**Calculated minimum optical phonon frequency and minimum direct gap of crystals that contain antimony**

This page collects calculated minimum optical phonon frequency and minimum direct gap for 13 crystals that contain antimony. The calculations used LDA as implemented in GPAW.

```
crystal        structure  min. optical phonon at Γ (cm⁻¹)  minimum direct gap (eV)
GaB2SbAs2           P3m1                             66.4                     0.17
Ga2SbP             P-4m2                             68.8                     0.18
Al4SbAsP2          P-42m                             83.5                     0.50
Al6SbAs5            P3m1                             39.8                     0.83
LuPdSb      half-Heusler                            146.6                     0.84
Al3GaSbAs3            Cm                             54.7                     1.05
Al4Sb2AsP            I-4                             79.2                     1.13
Al3SbAs2           I-4m2                             69.1                     1.17
LuNiSb      half-Heusler                            167.1                     1.30
TaFeSb      half-Heusler                            188.9                     1.60
TiRhSb      half-Heusler                            212.0                     1.70
TiIrSb      half-Heusler                            197.6                     1.75
TaRuSb      half-Heusler                            165.4                     1.76
```

- Sorting by minimum direct gap roughly sorts by minimum optical phonon frequency too: a larger minimum direct gap mostly goes with a higher minimum optical phonon frequency.
- Compare Al3GaSbAs3 and Al4SbAsP2: the minimum direct gap of Al3GaSbAs3 is larger (1.05 eV against 0.50 eV), while its minimum optical phonon frequency of 54.7 cm⁻¹ is lower than the 83.5 cm⁻¹ of Al4SbAsP2.
- The mean minimum direct gap is 0.47 eV for the 3 crystals that contain gallium and 1.26 eV for all others.